Calculated substitution energy and distance to the site's neighbours of point defects in crystals that contain platinum

For 19 point defects in crystals that contain platinum, the substitution energy and distance to the site's neighbours were calculated with PET-OMAD-S using UPET 0.3.1, and the results are given in the table.

```
crystal    crystal structure                      defect  substitution energy (eV)  mean distance to neighbours (Å)
Li2PtOsO6                R-3  Ta-doped, cell of 40 atoms                     -6.15                           1.9588
Pt3Pb             Cu3Au type  Al-doped, cell of 32 atoms                     -2.30                           2.7759
Pt4Si3Ge                  Pm  Al-doped, cell of 32 atoms                     -0.67                           2.6504
Pt2SiGe               Pmn2_1  Ga-doped, cell of 32 atoms                     -0.47                           2.6689
PdPt                    R-3m  Pb-doped, cell of 32 atoms                     -0.22                           2.8062
V3Pt                   Pm-3n  Ta-doped, cell of 32 atoms                      0.21                           2.8042
PdPtGe                    Pm  In-doped, cell of 27 atoms                      0.40                           2.7268
Al4CuPt                 R-3m  Ge-doped, cell of 24 atoms                      0.46                           2.5190
Mg2Pt           antifluorite  Cd-doped, cell of 24 atoms                      0.46                           2.7281
Al8CuPt3                Cmmm  Sn-doped, cell of 24 atoms                      0.72                           2.6200
CaPt2            cubic Laves  Cu-doped, cell of 24 atoms                      0.73                           2.6158
ScPtSb          half-Heusler  Hf-doped, cell of 48 atoms                      0.76                           2.6902
PtSb               NiAs type  Ga-doped, cell of 32 atoms                      0.78                           2.8000
AlPt                   P2_13  Zn-doped, cell of 32 atoms                      1.01                           2.6391
PdPtSi          half-Heusler  Au-doped, cell of 24 atoms                      1.36                           2.5023
CdPt5As               P4/mmm  Pb-doped, cell of 28 atoms                      1.74                           2.6686
BaPtSi3                 I4mm   K-doped, cell of 25 atoms                      1.83                           3.3221
PtMo3                  Pm-3n  Ag-doped, cell of 32 atoms                      1.98                           2.7874
Pt2Si                   P31m  Sb-doped, cell of 27 atoms                      2.19                           2.6430
```

The substitution energy is highest for Sb-doped Pt2Si (2.19 eV) and lowest for Ta-doped Li2PtOsO6 (-6.15 eV). A clear correlation between distance to the site's neighbours and substitution energy is not found in the present data. The defect energies are stated for neutral defects, with atoms exchanged with the pure elements.